The elastic constant C11 and shear modulus given below for 11 crystals that contain silicon come from calculations with SevenNet-l3i5 in SevenNet.

| crystal | structure | C11 (GPa) | shear modulus (GPa) |
|---|---|---|---|
| Fe3Si | Pm-3n | 363.4 | 67 |
| ZrSi7C8 | R3m | 348.2 | 55 |
| MgCo6Si6 | P6/mmm | 270.6 | 82 |
| VCoSi | half-Heusler | 270.5 | 41 |
| CeNi2SiGe | I4mm | 191.2 | 46 |
| OsSi | P2_13 | 185.9 | 62 |
| Zr2V2SiGe | P4mm | 175.9 | 46 |
| Cd4SiSnO8 | F-43m | 167.6 | 32 |
| CdCu2SiO4 | P-3m1 | 137.7 | 18 |
| Si5Ge7 | P3m1 | 120.3 | 34 |
| Si3Pb4C | P3m1 | 70.8 | 12 |

There is a general tendency for the elastic constant C11 to be higher where the shear modulus is higher. OsSi and VCoSi run against this tendency. Although the shear modulus of OsSi is higher, 62 GPa as against 41 GPa, its elastic constant C11 (185.9 GPa) is lower than that of VCoSi (270.5 GPa).